Effective electron mass, volume per atom, formation energy and minimum direct gap: results for crystals of four elements

Here are the calculated effective electron mass, volume per atom, formation energy and minimum direct gap of 13 crystals of four elements. Method: PBEsol, run in Quantum ESPRESSO 7.5.

| crystal | electron mass (mₑ) | volume per atom (Å³) | formation energy (eV/atom) | minimum direct gap (eV) |
|---|---|---|---|---|
| AlIn2AsP2 (I-4m2) | 0.1 | 24.40 | -0.304 | 0.84 |
| NaIn2AgS4 (C2/m) | 0.2 | 20.14 | -0.627 | 0.98 |
| Mg2Zn3CdO6 (R3) | 0.2 | 12.45 | -1.786 | 1.21 |
| YGa2InO6 (P-3m1) | 0.3 | 11.90 | -2.300 | 2.23 |
| BaHfSO2 (P4/mmm) | 0.4 | 17.82 | -2.814 | 2.43 |
| Al3GaB2N6 (P31m) | 0.4 | 8.93 | -1.100 | 3.85 |
| Y2SiGeO7 (Cm) | 0.5 | 13.48 | -3.005 | 4.48 |
| BaHfAl2O6 (R32) | 0.5 | 10.80 | -2.980 | 3.29 |
| BaSrBrN (R3m) | 0.6 | 25.95 | -1.390 | 1.50 |
| Sc2Sn2Te4Se (Cm) | 0.7 | 29.45 | -0.812 | 0.69 |
| Li6NbAsO8 (P2) | 1.4 | 8.91 | -2.174 | 3.38 |
| TiCdH2O4 (Pm) | 1.6 | 9.39 | -1.869 | 2.59 |
| La2MgTiO6 (R-3) | 2.1 | 11.98 | -3.353 | 3.35 |

The largest volume per atom is found for Sc2Sn2Te4Se (29.45 Å³), the smallest volume per atom for Li6NbAsO8 (8.91 Å³). Where the minimum direct gap is larger, the volume per atom is usually smaller. Not all crystals follow this. Y2SiGeO7 has a larger minimum direct gap than TiCdH2O4, 4.48 eV against 2.59 eV. Its volume per atom, 13.48 Å³, is still larger than the 9.39 Å³ of TiCdH2O4. Crystals that contain oxygen (8 of them) average 12.09 Å³ in volume per atom, the rest 21.77 Å³.